Longitudinal speed of sound, formation energy and density results for crystals of space group P2/m

The table below lists the longitudinal speed of sound, formation energy and density of 9 crystals of space group P2/m, calculated with MACE-MPA-0 in MACE.

```
crystal	longitudinal speed of sound (km/s)	formation energy (eV/atom)	density (g/cm³)
NiPt7	4.12	-0.0252	19.43
MnFe2Ni3	5.76	-0.0431	8.21
In2NiAg	3.76	-0.0586	8.06
Fe3Co2Ni7	6.23	-0.0676	8.60
In2NiCu	4.12	-0.1004	7.96
Nb12AlAgPt2	5.33	-0.2262	9.63
TiTaNb2C4	8.25	-0.6826	8.69
ScAlGa2N4	7.88	-0.7693	5.59
HfTi2N3	7.27	-1.7753	8.44
```

In most cases, the crystals with the higher formation energy showed the lower longitudinal speed of sound. Against the tendency, MnFe2Ni3 shows a higher formation energy than In2NiCu (-0.0431 eV/atom vs. -0.1004 eV/atom), while its longitudinal speed of sound is higher (5.76 km/s vs. 4.12 km/s). A mean longitudinal speed of sound of 4.80 km/s was found for the 5 crystals that contain nickel, compared with 7.18 km/s for the remainder. The upper end of the longitudinal speed of sound range was 8.25 km/s, for TiTaNb2C4. The lower end was 3.76 km/s, for In2NiAg.